Calculated band gaps of crystals of space group R3m that contain oxygen

The band gaps of 7 crystals of space group R3m that contain oxygen are listed below. They were computed with Quantum ESPRESSO 7.5, using LDA. These calculations start from structures relaxed with PBEsol. The column with the mean atomic mass is not a computed result. It is derived from the formula.

```
crystal,band gap (eV),mean atomic mass (u)
Mg3Al2O6,3.6,20.26
ScAlMgO4,4.3,22.89
NaNbO3,2.2,32.78
ScInCdO4,1.2,48.03
LaSbO3,3.4,61.73
CoHgO2,0.0,72.88
YAuSO,1.3,83.48
```

The mean atomic mass and the band gap tend to move in opposite directions. Where the mean atomic mass is higher, the band gap is mostly smaller. The tendency fails for ScAlMgO4 and Mg3Al2O6. Of the two, ScAlMgO4 has the higher mean atomic mass, with 22.89 u against 20.26 u. But the band gap of ScAlMgO4 is larger: 4.3 eV against 3.6 eV. The band gap is largest for ScAlMgO4, with 4.3 eV. It is smallest for CoHgO2, with 0.0 eV.